Computed values for crystals of space group Pm: densities of states near the Fermi level

For 12 crystals of space group Pm, we collect here the densities of states near the Fermi level as calculated with PBE using GPAW. We used crystal structures relaxed earlier with PBEsol. Only the mean atomic mass is not computed here. It is fixed by the formula of each crystal.

| crystal | mean atomic mass (u) | DOS within 0.2 eV of the Fermi level (states/eV per atom) |
|---|---|---|
| Al4AsPN2 | 30.23 | 0.088 |
| Ni2Pd2Si3Ge | 60.89 | 0.298 |
| CoNi3SiGe3 | 60.12 | 0.299 |
| PdPt3Si2Ge2 | 111.64 | 0.254 |
| CoPd2PtSi4 | 72.40 | 0.277 |
| Co6NiPd | 64.84 | 1.093 |
| In4AsPN2 | 74.15 | 0.150 |
| NiPdSiGe | 66.46 | 0.258 |
| Ga4AsPN2 | 51.60 | 0.104 |
| Cd3Pt3Sn2 | 144.99 | 0.329 |
| NiPtIr2Si4 | 93.82 | 0.185 |
| NiPt2IrSi4 | 94.18 | 0.246 |

The density of states near the Fermi level spans from 0.088 states/eV per atom for Al4AsPN2 up to 1.093 states/eV per atom for Co6NiPd. We find no consistent pattern linking the mean atomic mass to the density of states near the Fermi level in this table.